## Crystals that contain boron: densities

For 10 crystals that contain boron we have calculated the densities with PBE+D4, and the runs were done in the unnamed code. The results are tabulated below. Unlike the other columns, the mean atomic mass is not a computed quantity but follows from the formula.

```
crystal            density (g/cm³)  mean atomic mass (u)
BAs (zinc blende)              5.3                 42.87
BP (zinc blende)               3.0                 20.89
BN (zinc blende)               3.5                 12.41
LaB6 (Pm-3m)                   4.8                 29.11
ZrB2 (P6/mmm)                  6.2                 37.61
TiB2 (P6/mmm)                  4.6                 23.16
MgB2 (P6/mmm)                  2.7                 15.31
BN (P6_3/mmc)                  2.3                 12.41
BN (wurtzite)                  3.5                 12.41
NaB (rock salt)                1.5                 16.90
```

Where the density is higher, the mean atomic mass is mostly higher as well, though not in every case. Compare BN (zinc blende) and NaB. Although BN (zinc blende) has the higher density (3.5 g/cm³, with 1.5 g/cm³ for NaB), its mean atomic mass is lower, at 12.41 u against 16.90 u. Although the atoms of NaB are heavier than those of BN (zinc blende), NaB comes out less dense. The reason is volume per atom: 18.91 Å³ against 5.87 Å³. The highest density in the table belongs to ZrB2 (6.2 g/cm³), and the lowest to NaB (1.5 g/cm³).